### Films with (100) faces and their density of states near the Fermi level and surface energy

For 16 films with (100) faces we compute the density of states near the Fermi level and surface energy with PBE, using VASP 6.6.1, and collect the results in the table below.

| crystal | crystal structure | film | DOS within 0.2 eV of the Fermi level (states/eV per atom) | surface energy (J/m²) |
|---|---|---|---|---|
| CuAuSn4Bi4(100) | C2 | 9.9 Å | 0.4 | 0.32 |
| VCoNiSi6(100) | I4mm | 7.2 Å | 0.5 | 1.42 |
| Zr2InNi2(100) | P4/mbm | 3.6 Å | 1.3 | 1.80 |
| ZrPtGe2(100) | Pmn2_1 | 4.1 Å | 0.6 | 1.05 |
| TiCu(100) | P4/nmm | 10.9 Å | 0.9 | 2.00 |
| Sr2Pb3(100) | P4/mbm | 16.9 Å | 0.6 | 0.47 |
| SrCu2Sb2(100) | P4/nmm | 11.5 Å | 0.3 | 0.55 |
| NbWMo(100) | Fmm2 | 6.4 Å | 1.4 | 3.39 |
| Pd3Pt2(100) | C2/m | 8.1 Å | 2.0 | 1.55 |
| Co4Ir(100) | C2/m | 7.3 Å | 1.4 | 2.21 |
| Al4CuIr(100) | I422 | 9.1 Å | 0.4 | 1.44 |
| Zr4CoAu(100) | I422 | 13.3 Å | 1.3 | 1.64 |
| Al4Cu3(100) | C2/m | 4.3 Å | 0.4 | 1.01 |
| MgZr2TiBi2(100) | Immm | 8.3 Å | 0.9 | 0.89 |
| TiIrSi2(100) | Pmn2_1 | 7.9 Å | 0.6 | 1.29 |
| GaSn(100) | I-4m2 | 13.9 Å | 0.4 | 0.28 |

On the whole, the surface energy grows with the density of states near the Fermi level, although the trend admits exceptions. MgZr2TiBi2(100) and Al4CuIr(100) depart from the trend. With a density of states near the Fermi level of 0.9 states/eV per atom, MgZr2TiBi2(100) exceeds Al4CuIr(100) (0.4 states/eV per atom), yet the surface energy of MgZr2TiBi2(100), 0.89 J/m², is lower than that of Al4CuIr(100), 1.44 J/m².